This table contains 13 crystals that contain iron. Their maximum atomic spin moments were not taken from experiment but calculated with HSE03 in VASP 6.6.1. Prior to these calculations, all structures were relaxed with PBE. No calculation is required for the mean atomic mass, which is fixed by the formula.

<table>
<tr><th>crystal</th><th>structure</th><th>max. spin moment of an atom (μB)</th><th>mean atomic mass (u)</th></tr>
<tr><td>FeRuBi2O6</td><td>C2/m</td><td>4.139</td><td>67</td></tr>
<tr><td>Ba2TaFeO6</td><td>P4/mmm</td><td>4.230</td><td>61</td></tr>
<tr><td>Ca2FeSbO6</td><td>P2_1/m</td><td>4.231</td><td>35</td></tr>
<tr><td>GaFeSbAsO6</td><td>R3</td><td>4.173</td><td>42</td></tr>
<tr><td>Fe2RuBiO6</td><td>R3</td><td>4.107</td><td>52</td></tr>
<tr><td>HfFe2PbO6</td><td>R3</td><td>4.139</td><td>59</td></tr>
<tr><td>LaFeSe3</td><td>cubic perovskite</td><td>3.761</td><td>86</td></tr>
<tr><td>GaFeAs2O6</td><td>R3m</td><td>4.204</td><td>37</td></tr>
<tr><td>FeSO4</td><td>Cmcm</td><td>3.722</td><td>25</td></tr>
<tr><td>FeRuSb2O6</td><td>C2/m</td><td>4.002</td><td>50</td></tr>
<tr><td>LiFePO4</td><td>Pnma</td><td>3.709</td><td>23</td></tr>
<tr><td>Ca2NbFeO6</td><td>P4/mmm</td><td>4.246</td><td>32</td></tr>
<tr><td>LiScFe2O4</td><td>P4/mmm</td><td>3.559</td><td>28</td></tr>
</table>

Of all entries, Ca2NbFeO6 has the largest maximum atomic spin moment, at 4.246 μB, and LiScFe2O4 the smallest, at 3.559 μB. The maximum atomic spin moment and the mean atomic mass appear to be unrelated for the crystals listed here. Ba2TaFeO6 and Ca2NbFeO6 have nearly the same maximum atomic spin moment (4.230 μB and 4.246 μB), but clearly different values of the mean atomic mass (61 u and 32 u).

These calculations give no indication of whether every crystal listed can be made. Some of the crystals exist only on paper.